# Band gaps of crystals that contain caesium

For 12 crystals that contain caesium, band gaps were calculated with HSE06 using VASP. The results are tabulated below. All structures had been relaxed with r2SCAN before these calculations. The mean atomic mass is not a calculated result but follows from the formula.

| crystal | band gap (eV) | mean atomic mass (u) |
|---|---|---|
| CsRb2ScF6 (I4/m) | 8.1 | 46 |
| Cs2TiF6 (P-3m1) | 7.1 | 48 |
| CsPH2O4 (P2_1/m) | 7.1 | 29 |
| CsI (rock salt) | 4.9 | 130 |
| CsLuTi2O6 (Amm2) | 4.0 | 50 |
| Cs2PtH3F3 (Fmm2) | 3.9 | 58 |
| Cs2NaSbCl6 (Fm-3m) | 3.9 | 62 |
| Cs2BiSbO4 (C2) | 3.3 | 83 |
| Cs2Pb2I5Br (I4/mmm) | 2.0 | 139 |
| Cs2PtC2 (P-3m1) | 1.9 | 97 |
| CsSnI2Cl (P4/mmm) | 0.9 | 108 |
| Cs5Cd2As3 (I4/mmm) | 0.0 | 111 |

- Where the band gap is larger, the mean atomic mass is mostly lower.
- An exception: the band gap of CsI is larger than that of Cs2BiSbO4 (4.9 eV against 3.3 eV), whereas its mean atomic mass is higher (130 u against 83 u).
- Likewise, Cs2Pb2I5Br combines a larger band gap than CsSnI2Cl (2.0 eV versus 0.9 eV) with a higher mean atomic mass (139 u versus 108 u).

Some of these crystals exist only on paper, and calculations of this kind cannot show which of them can be made.